The table below lists the calculated minimum direct gaps of 14 crystals that contain yttrium, obtained with LDA in Quantum ESPRESSO. We used crystal structures relaxed earlier with r2SCAN. Only the mean atomic mass is not computed here. It is fixed by the formula of each crystal.

```
crystal	mean atomic mass (u)	minimum direct gap (eV)
YSc3Al2O9 (P3m1)	28	3.01
Y2Sc2InN5 (C2/m)	45	1.18
YTaS4 (C2/c)	66	0.66
YAl5N6 (P-3m1)	26	1.11
YSc2InN4 (Cmmm)	44	0.69
LaYTa2O8 (C2)	60	4.12
Y2MgO4 (I4/mmm)	38	3.03
YAlGa2N4 (I-4)	39	2.46
YTaO4 (C2/c)	56	4.16
Y2Hf2O7 (C2/m)	59	4.35
Y5InN6 (P2/m)	54	0.57
La3YO6 (Pm)	60	3.89
YScGaN3 (Imm2)	41	1.51
YAsO4 (I4_1/amd)	38	3.97
```

Of all entries, Y2Hf2O7 shows the largest minimum direct gap, 4.35 eV, and Y5InN6 the smallest, 0.57 eV. We find no consistent pattern linking the minimum direct gap to the mean atomic mass in this table. On average, the minimum direct gap comes to 3.79 eV for the 7 crystals that contain oxygen and to 1.17 eV for the others.